# Table of minimum direct gap and electron affinity for films that contain germanium

For 8 films that contain germanium, the table gives the minimum direct gap and electron affinity as calculated with optB88-vdW in VASP. All structures used here had first been relaxed with PBE.

| crystal | crystal structure | film | minimum direct gap (eV) | electron affinity (eV) |
|---|---|---|---|---|
| Ge3C(11-20) | P3m1 | 7.3 Å | 0.5 | 4.500 |
| Ge2TeS(010) | Cm | 8.1 Å | 1.2 | 4.237 |
| Si3Ge(100) | P2/m | 19.2 Å, H-capped | 0.9 | 4.089 |
| Si2GeC(100) | Pmn2_1 | 10.0 Å | 0.6 | 4.663 |
| GeSnTeSe(11-20) | R3m | 6.3 Å | 0.9 | 4.412 |
| Si5Ge(11-20) | P3m1 | 7.8 Å, H-capped | 1.3 | 3.647 |
| SiGe(110) | zinc blende | 9.9 Å, H-capped | 1.2 | 3.620 |
| BeGeAs2(11-20) | R3m | 9.7 Å | 0.2 | 5.056 |

The electron affinity ranges from 3.620 eV for SiGe(110) to 5.056 eV for BeGeAs2(11-20). A larger minimum direct gap is, for the most part, accompanied by a smaller electron affinity. Compare Ge2TeS(010) and Si3Ge(100): the first has the larger minimum direct gap, 1.2 eV against 0.9 eV, but its electron affinity is larger, 4.237 eV against 4.089 eV. The mean electron affinity is 4.005 eV for the 4 crystals that contain silicon and 4.551 eV for the others.